## Table of band gaps for crystals of space group Pmm2 that contain selenium

The values of band gaps in this table are calculated, not measured. They come from HSE06@PBE runs in GPAW for 16 crystals of space group Pmm2 that contain selenium. Before these calculations, each structure had been relaxed with PBEsol. The mean atomic mass is given for reference. It follows from the formula alone.

```
crystal      band gap (eV)  mean atomic mass (u)
Cd4Te3Se              1.27                   114
MgZnHg2Se4            0.98                   101
Cd3TeSeS              1.23                    96
BeCd2HgSe4            1.32                    94
LiZr2BiSe6            1.18                    87
BeCdTeSe              1.80                    82
ZrHfSe2O2             1.82                    77
Mg3CdTe2SeS           2.27                    69
MgZn5Se6              2.51                    69
Zn6Te2SeS3            2.09                    69
RbYSeO                1.66                    67
Zn4TeSeS2             2.10                    67
BeCdSeS               2.52                    58
MgZnSeS               3.10                    50
Mg6Te2SeS3            2.70                    48
Mg3ZnSeS3             3.64                    39
```

The mean atomic mass tends to fall as the band gap rises. Some crystals do not follow this. Mg3CdTe2SeS and RbYSeO do not fit the tendency. The band gap is 2.27 eV for Mg3CdTe2SeS and 1.66 eV for RbYSeO. The mean atomic mass is 69 u for Mg3CdTe2SeS and 67 u for RbYSeO, so the mean atomic mass of Mg3CdTe2SeS is higher.